Calculations with PET-MAD-S 1.6 in UPET supplied the surface energy and mean nearest-neighbour distance shown for the 10 films that contain gallium in this table.

\begin{tabular}{lrrrr}
\hline
crystal & crystal structure & film & surface energy (J/m²) & mean nearest-neighbour distance (Å) \\
\hline
GaN(10-10) & wurtzite & 5.6 Å & 1.7 & 1.8428 \\
Ga2AsP(11-20) & P3m1 & 7.8 Å & 0.7 & 2.3538 \\
Ga2InP3(010) & Imm2 & 5.9 Å & 0.9 & 2.3726 \\
AlGa4As5(100) & Imm2 & 4.0 Å & 0.6 & 2.4027 \\
GaAs(11-20) & wurtzite & 6.0 Å & 0.6 & 2.4307 \\
Ga3InAs4(010) & Cm & 8.3 Å & 0.5 & 2.4559 \\
LiGaAu(110) & half-Heusler & 19.1 Å & 0.6 & 2.5815 \\
GaSb(10-10) & wurtzite & 7.5 Å & 0.5 & 2.6112 \\
GaIn2BiSb2(010) & Imm2 & 6.9 Å & 0.5 & 2.7764 \\
GaInTe2(11-20) & R-3m & 6.4 Å & 0.3 & 2.8233 \\
\hline
\end{tabular}

Crystals with a larger mean nearest-neighbour distance tend to have a lower surface energy, though the trend is not strict. Not every pair follows it, however. For Ga2InP3(010) the mean nearest-neighbour distance is 2.3726 Å and for Ga2AsP(11-20) it is 2.3538 Å, so Ga2InP3(010) has the larger mean nearest-neighbour distance, but its surface energy of 0.9 J/m² is higher than the 0.7 J/m² found for Ga2AsP(11-20). No crystal here exceeds GaN(10-10) in surface energy, and none falls below GaInTe2(11-20), whose value of 0.3 J/m² compares with 1.7 J/m² for GaN(10-10).